For 7 crystals of space group Cmmm, the minimum direct gap, effective hole mass and volume per atom below were calculated with WC in GPAW.

```
crystal,minimum direct gap (eV),hole mass (mₑ),volume per atom (Å³)
YTaO4,2.703,2.31,13.12
ScTaO4,2.541,2.09,11.82
TiSiO4,1.087,1.80,9.17
ZrSiO4,1.461,1.70,10.29
HfSiO4,1.748,1.69,10.23
TaAlO4,1.845,1.66,10.40
SnSiO4,2.138,1.35,9.96
```

Minimum direct gap and volume per atom mostly rise together here. One exception: SnSiO4 has a larger minimum direct gap than ZrSiO4 (2.138 eV against 1.461 eV), while its volume per atom is smaller (9.96 Å³ against 10.29 Å³).